Band gaps for crystals that contain oxygen

This page collects calculated band gaps for 7 crystals that contain oxygen. The calculations used r2SCAN as implemented in GPAW. All calculations start from structures relaxed with PBEsol. Unlike the other columns, the mean atomic mass needs no calculation and follows from the formula.

| crystal | structure | band gap (eV) | mean atomic mass (u) |
|---|---|---|---|
| Al2O3 | C2/m | 5.5 | 20.4 |
| Li2HClO | Pnma | 5.8 | 13.3 |
| HfSnPb2O6 | Amm2 | 2.8 | 80.8 |
| Ba2ZnO3 | C2/c | 3.5 | 64.7 |
| Sr2HfTiO6 | Amm2 | 3.1 | 49.8 |
| TiSiCO6 | P2 | 4.2 | 20.4 |
| ScIn2Cu3O6 | P-3m1 | 0.8 | 46.8 |

The largest band gap in the table belongs to Li2HClO (5.8 eV), the smallest to ScIn2Cu3O6 (0.8 eV). The band gap and the mean atomic mass tend to move in opposite directions: where the band gap is larger, the mean atomic mass is usually lower. Ba2ZnO3 goes against this tendency. Its band gap is larger than that of ScIn2Cu3O6 (3.5 eV against 0.8 eV), yet its mean atomic mass is higher (64.7 u against 46.8 u).

Whether all of these crystals can actually be made is not settled by calculations like these. Some exist only on paper.